The band gaps of 11 crystals that contain lanthanum are tabulated below. I obtained them from calculations with PBE, carried out in GPAW. Before these calculations, all structures had been relaxed with LDA. I derived the mean atomic mass from each formula. It is not an output of the calculations.

```
crystal,mean atomic mass (u),band gap (eV)
LaHfPt2 (Amm2),176.9,0.00
La3Sc (P6_3/mmc),115.4,0.00
CsLaO2 (P4mm),76.0,1.32
LaFeAsO (P4/nmm),71.4,0.00
LaAgO2 (R-3m),69.7,1.82
RbLaO2 (R-3m),64.1,3.37
LaYTa2O8 (P2),59.8,3.99
KLaO2 (R-3m),52.5,3.77
LaAl2BiO6 (R32),49.8,2.83
NaLaO2 (R-3m),48.5,4.25
LaYH6O6 (P-6),23.6,4.09
```

The data show an inverse link between band gap and mean atomic mass, although some crystals may not follow it. An example against the trend: LaYTa2O8 has a larger band gap than LaAl2BiO6, 3.99 eV compared with 2.83 eV, and still a higher mean atomic mass, 59.8 u compared with 49.8 u. I see a steady decrease of the band gap in NaLaO2 4.25 eV, KLaO2 3.77 eV, RbLaO2 3.37 eV, where one element moves down its group from one crystal to the next. Calculations of this kind cannot tell me whether every crystal here can be made, and some are known only on paper.